Maximum shift of a host atom, outward shift of the neighbours and defect formation energy computed for point defects in crystals that contain oxygen

The table lists the maximum shift of a host atom, outward shift of the neighbours and defect formation energy of 12 point defects in crystals that contain oxygen, as calculated with MACE-MPA-0 in MACE.

| crystal | crystal structure | defect | max. shift of a host atom (Å) | mean outward shift of neighbours (Å) | defect formation energy (eV) |
|---|---|---|---|---|---|
| Na2CuAgO4 | Amm2 | Ag vacancy, +0.5% biaxial strain in the (100) plane, cell of 31 atoms | 0.6 | 0.1 | 2.56 |
| MgZn4Cd3O8 | P3m1 | O vacancy (site 5 of 8), cell of 47 atoms | 0.5 | -0.1 | 3.69 |
| Mg3ZnO4 | Pm | O vacancy (site 2 of 4), cell of 31 atoms | 0.4 | -0.1 | 5.92 |
| Zn2AlGa3O8 | R-3m | O vacancy (next to 3 Ga and 1 Zn), cell of 27 atoms | 0.3 | -0.1 | 5.27 |
| MgZn7O8 | Pm | O vacancy (site 2 of 8), cell of 31 atoms | 0.3 | -0.2 | 4.77 |
| LaCuO2 | R-3m | La-on-Cu antisite, cell of 32 atoms | 0.3 | 0.3 | -1.09 |
| Ba2YCu3O8 | P4/mmm | Cu vacancy (6-fold site), cell of 27 atoms | 0.3 | 0.2 | 3.26 |
| Mg2SiGeO6 | Cm | Mg vacancy (6-fold site), cell of 29 atoms | 0.2 | 0.0 | 7.54 |
| Ir3RuO8 | Cmmm | O vacancy (site 1 of 3), cell of 23 atoms | 0.2 | -0.2 | 3.84 |
| Zn2Cd3O5 | R-3m | Cd-on-Zn antisite, cell of 30 atoms | 0.1 | 0.1 | 0.58 |
| BaSrNb2O6 | Fm-3m | O vacancy, cell of 29 atoms | 0.1 | -0.1 | 5.59 |
| AlGaCu2O4 | P-3m1 | Ga-on-Al antisite, cell of 32 atoms | 0.1 | 0.1 | 3.02 |

Crystals with a larger outward shift of the neighbours tend to have a lower defect formation energy. An exception is the Mg vacancy in Mg2SiGeO6: its outward shift of the neighbours is larger than that of the O vacancy in Ir3RuO8 (0.0 Å against -0.2 Å), yet its defect formation energy is higher (7.54 eV against 3.84 eV).